The table below lists 11 crystals that contain carbon with their minimum optical phonon frequency, birefringence, minimum direct gap and refractive index. All values were calculated with r2SCAN in the unnamed plane-wave code.

| crystal | structure | min. optical phonon at Γ (cm⁻¹) | birefringence, extraordinary less ordinary index | minimum direct gap (eV) | long-wavelength refractive index |
|---|---|---|---|---|---|
| CO2 | P6_222 | -260.69 | 0.00 | 7.20 | 1.777 |
| CuCSN | P6_3mc | 26.52 | 0.56 | 2.66 | 2.142 |
| KSrCO3F | P-6m2 | 65.42 | -0.11 | 4.72 | 1.500 |
| CuBC4N4 | P-43m | 82.48 | 0.00 | 3.59 | 1.766 |
| YGaCO | P6_3mc | 86.73 | -0.35 | 2.94 | 2.676 |
| Y2CN2O2 | P-3m1 | 120.94 | 0.28 | 4.38 | 1.949 |
| KCaCO3F | P-6m2 | 122.03 | -0.12 | 4.98 | 1.527 |
| ZnCO3 | R-3c | 153.74 | -0.23 | 5.34 | 1.799 |
| Ga4CN2O | I-42m | 170.16 | 0.00 | 2.09 | 2.405 |
| CdCN2 | R-3m | 194.35 | 0.65 | 2.79 | 2.035 |
| Al4CN2O | I-42m | 316.04 | -0.01 | 3.04 | 2.150 |

The largest minimum direct gap in the table belongs to CO2, with 7.20 eV, and the smallest to Ga4CN2O, with 2.09 eV. In most cases, the crystal with the higher refractive index has the smaller minimum direct gap.

An exception: CO2 has a refractive index of 1.777 and KSrCO3F one of 1.500, so the refractive index of CO2 is higher. Even so, the minimum direct gap of CO2 (7.20 eV) is larger than that of KSrCO3F (4.72 eV). Likewise, YGaCO does not follow the tendency when set beside CuCSN. Its refractive index (2.676) is higher than that of CuCSN (2.142), while its minimum direct gap (2.94 eV) is larger than that of CuCSN (2.66 eV). If you take only the 6 crystals that contain nitrogen, the mean minimum direct gap is 3.09 eV, compared with 5.04 eV for the rest. CO2 has a refractive index of 1.777 and CuBC4N4 one of 1.766, nearly the same. The minimum direct gap, however, comes out as 7.20 eV for CO2 and 3.59 eV for CuBC4N4.

The table follows the usual convention of printing imaginary phonon frequencies as negative numbers. Any such value means that this form of the structure is not stable. Keep in mind that calculations like these don't show whether all of these crystals can actually be made. Some of them exist only on paper.